For 11 crystals that contain sodium, the mean nearest-neighbour distance, maximum zone-centre phonon frequency without LO shift and minimum optical phonon frequency given below were calculated with SevenNet-0 using SevenNet 0.13.0.

| crystal | structure | mean nearest-neighbour distance (Å) | max. phonon at Γ, no LO shift (cm⁻¹) | min. optical phonon at Γ (cm⁻¹) |
|---|---|---|---|---|
| Na2VNiO4 | C2/m | 2.0749 | 575.6 | 110.47 |
| Na2SeO | P31m | 2.1608 | 594.1 | 37.57 |
| NaAgS | Pnma | 2.5978 | 252.8 | 28.33 |
| Na3Bi | P6_3/mmc | 3.2037 | 147.9 | 28.17 |
| Na4BrCl3 | P4/mmm | 3.0552 | 200.4 | -27.92 |
| NaLaHf2O6 | Amm2 | 2.1545 | 761.4 | -37.29 |
| NaPb2Se6I | Fm-3m | 2.8013 | 248.5 | -95.38 |
| Na2AgF4 | Cmmm | 2.1653 | 390.8 | -96.41 |
| NaZnHF2 | Pmmm | 2.0495 | 1854.5 | -99.12 |
| Na2YAuCl6 | Fm-3m | 2.8651 | 300.9 | -101.87 |
| NaCa2LaTi4O12 | P-42m | 2.0683 | 785.3 | -122.89 |

Among these crystals, NaZnHF2 has the smallest mean nearest-neighbour distance, 2.0495 Å, while that of Na3Bi is largest, 3.2037 Å. Crystals with a larger mean nearest-neighbour distance mostly have a lower maximum zone-centre phonon frequency without LO shift. Na2SeO and Na2VNiO4 go against this tendency: Na2SeO has the larger mean nearest-neighbour distance (2.1608 Å against 2.0749 Å), yet its maximum zone-centre phonon frequency without LO shift, 594.1 cm⁻¹, is higher than that of Na2VNiO4, 575.6 cm⁻¹. With mean nearest-neighbour distances of 2.0495 Å and 2.0683 Å, NaZnHF2 and NaCa2LaTi4O12 are almost equal in this respect. Their maximum zone-centre phonon frequencies without LO shift, 1854.5 cm⁻¹ and 785.3 cm⁻¹, are not.

Some frequencies in this table are negative. A negative entry marks an imaginary frequency, so the structure is not stable as given.